## Defect formation energy and maximum gap near the Fermi level computed for tellurium vacancies in crystals that contain tellurium

The table lists the defect formation energy and maximum gap near the Fermi level of 9 tellurium vacancies in crystals that contain tellurium, as calculated with PBE in GPAW 26.7.0.

| crystal | crystal structure | defect | defect formation energy (eV) | max. gap near the Fermi level (eV) |
|---|---|---|---|---|
| GaSb3Te4Se2 | – | Te vacancy (site 2 of 4), sheet, cell of 19 atoms | 1.0 | 0.39 |
| InBi2SbTe6 | – | Te vacancy (next to 2 Bi and 1 In), sheet, cell of 19 atoms | 1.1 | 0.22 |
| Sb2Te2Se | Pm | Te vacancy (site 1 of 4), cell of 29 atoms | 1.2 | 0.28 |
| CdHgTeSe | R3m | Te vacancy, cell of 27 atoms | 1.5 | 0.72 |
| HgZnTe2 | P3m1 | Te vacancy (site 3 of 6), cell of 35 atoms | 1.7 | 0.24 |
| ZnTe | I-4m2 | Te vacancy, −1.2% biaxial strain in the (001) plane, cell of 31 atoms | 2.0 | 1.48 |
| HfTeSe | – | Te vacancy, sheet, cell of 35 atoms | 2.2 | 0.81 |
| Cd4Te2SeS | P3m1 | Te vacancy (site 1 of 2), cell of 31 atoms | 2.4 | 0.49 |
| Zn3Te2Se | Cmc2_1 | Te vacancy (site 2 of 2), cell of 23 atoms | 2.9 | 1.12 |

A tendency is seen for the maximum gap near the Fermi level to be larger in crystals whose defect formation energy is higher. The Te vacancy in HgZnTe2 does not follow this tendency. Compared with the Te vacancy in GaSb3Te4Se2, it has the higher defect formation energy (1.7 eV against 1.0 eV), but the smaller maximum gap near the Fermi level (0.24 eV against 0.39 eV). The Te vacancy in Cd4Te2SeS and the Te vacancy in ZnTe also run counter to the tendency, since for the Te vacancy in Cd4Te2SeS a higher defect formation energy (2.4 eV vs. 2.0 eV for the Te vacancy in ZnTe) is accompanied by a smaller maximum gap near the Fermi level (0.49 eV vs. 1.48 eV for the Te vacancy in ZnTe). A maximum gap near the Fermi level of 1.48 eV is calculated for the Te vacancy in ZnTe, the largest value in the table. The smallest, 0.22 eV, belongs to the Te vacancy in InBi2SbTe6.